Barium-doped crystals and their maximum gap near the Fermi level and change in volume per atom

Table entries give the maximum gap near the Fermi level and change in volume per atom for 12 barium-doped crystals. These values come from r2SCAN calculations carried out in the unnamed plane-wave code.

| crystal | crystal structure | defect | max. gap near the Fermi level (eV) | change in volume (%) |
|---|---|---|---|---|
| Hf3N4 | I-43d | Ba-doped, cell of 28 atoms | 1.70 | 10.80 |
| CaWO4 | I4_1/a | Ba-doped, cell of 24 atoms | 4.73 | 7.29 |
| Y2ScGaN4 | R3m | Ba-doped, cell of 32 atoms | 1.14 | 5.02 |
| Na2PS3 | C2/m | Ba-doped, cell of 36 atoms | 2.75 | 4.92 |
| Cs3RbF4 | Pm-3m | Ba-doped, cell of 32 atoms | 5.68 | 3.60 |
| K2NbSbO6 | Pmm2 | Ba-doped, cell of 40 atoms | 0.97 | 2.98 |
| LaYO3 | R32 | Ba-doped, cell of 30 atoms | 4.38 | 2.79 |
| YScInN3 | P3m1 | Ba-doped, cell of 36 atoms | 1.33 | 2.58 |
| Y2O3 | Ia-3 | Ba-doped, cell of 40 atoms | 4.54 | 2.57 |
| Sr2GeO4 | Ama2 | Ba-doped, cell of 28 atoms | 4.02 | 2.04 |
| Sr4Te3S | Pm-3m | Ba-doped, cell of 32 atoms | 2.26 | 1.28 |
| K2Ge2Pb2O7 | P-3 | Ba-doped, cell of 39 atoms | 3.39 | −1.50 |

The change in volume per atom ranges from −1.50 % for Ba-doped K2Ge2Pb2O7 to 10.80 % for Ba-doped Hf3N4. Knowing the maximum gap near the Fermi level of a crystal in this table says little about its change in volume per atom. A mean change in volume per atom of 6.13 % is found for the 3 crystals that contain nitrogen. The rest of the table gives a mean of 2.89 %.